**Crystals of space group Cmm2: effective electron mass and band gap**

For 6 crystals of space group Cmm2, the effective electron mass and band gap were calculated with PBEsol, using GPAW. The results are given in the following table. The calculations used structures that had previously been relaxed with r2SCAN. The column for the mean atomic mass was determined by the formula of each compound, not by the calculations.

| crystal | electron mass (mₑ) | band gap (eV) | mean atomic mass (u) |
|---|---|---|---|
| Mg3Be3Cd2S8 | 0.24 | 2.71 | 36.33 |
| V2MoO8 | 0.93 | 0.57 | 29.62 |
| TaAu3Te2S2 | 0.24 | 0.63 | 136.40 |
| Mg3Zn3Cd2S8 | 0.19 | 2.04 | 46.90 |
| V2WO8 | 0.76 | 0.71 | 37.61 |
| Mg3Zn2BeCd2S8 | 0.20 | 2.24 | 43.37 |

Among these crystals, Mg3Zn3Cd2S8 had the smallest effective electron mass (0.19 mₑ) and V2MoO8 the largest (0.93 mₑ). The effective electron mass and the mean atomic mass tended to move in opposite directions: where the effective electron mass was larger, the mean atomic mass was usually lower.

An exception to this tendency was TaAu3Te2S2: its effective electron mass was larger than that of Mg3Zn2BeCd2S8 (0.24 mₑ against 0.20 mₑ), yet its mean atomic mass was higher (136.40 u against 43.37 u). A mean effective electron mass of 0.21 mₑ was found for the 3 crystals that contain cadmium, and one of 0.64 mₑ for the rest.